Outward shift of the neighbours and maximum shift of a host atom of indium vacancies

The table below lists the outward shift of the neighbours and maximum shift of a host atom of 11 indium vacancies, calculated with PET-OMat-S in UPET.

\begin{tabular}{lrrrr}
\hline
crystal & crystal structure & defect & mean outward shift of neighbours (Å) & max. shift of a host atom (Å) \\
\hline
GaInN2 & P-4m2 & In vacancy, −0.5\% biaxial strain in the (001) plane, cell of 31 atoms & 0.10 & 0.19 \\
Al3In5P8 & R3m & In vacancy (site 5 of 5), cell of 47 atoms & -0.18 & 0.23 \\
KIn9Co2 & P6/mmm & In vacancy (10-fold site), cell of 23 atoms & -0.04 & 0.19 \\
Ga2InSbAs2 & Imm2 & In vacancy, −1\% biaxial strain in the (001) plane, cell of 29 atoms & -0.40 & 0.56 \\
AlInAs2 & P-4m2 & In vacancy, cell of 31 atoms & -0.29 & 0.34 \\
In3Ni2 & P-3m1 & In vacancy (6-fold site), cell of 29 atoms & 0.08 & 0.24 \\
TaInO4 & P2/c & In vacancy, cell of 23 atoms & 0.16 & 0.27 \\
GaIn2Sb3 & P3m1 & In vacancy (site 1 of 2), cell of 23 atoms & -0.37 & 0.41 \\
ScInN2 & P2/m & In vacancy (site 1 of 2), cell of 23 atoms & 0.09 & 0.11 \\
In5BP2N4 & P3m1 & In vacancy (site 5 of 5), cell of 35 atoms & 0.18 & 0.21 \\
AlIn4Sb5 & R3m & In vacancy (site 1 of 4), cell of 29 atoms & -0.37 & 0.44 \\
\hline
\end{tabular}

Crystals with a larger maximum shift of a host atom tend to have a smaller outward shift of the neighbours, although the trend is not perfect. The In vacancy in TaInO4 and the In vacancy in KIn9Co2 go against this tendency. The maximum shift of a host atom is larger for the In vacancy in TaInO4 (0.27 Å) than for the In vacancy in KIn9Co2 (0.19 Å), whereas the outward shift of the neighbours of the In vacancy in TaInO4, 0.16 Å, is larger than that of the In vacancy in KIn9Co2, -0.04 Å. The outward shift of the neighbours ranges from -0.40 Å for the In vacancy in Ga2InSbAs2 to 0.18 Å for the In vacancy in In5BP2N4. Averaged over the 3 crystals that contain antimony, the outward shift of the neighbours is -0.38 Å. The remaining crystals average 0.01 Å.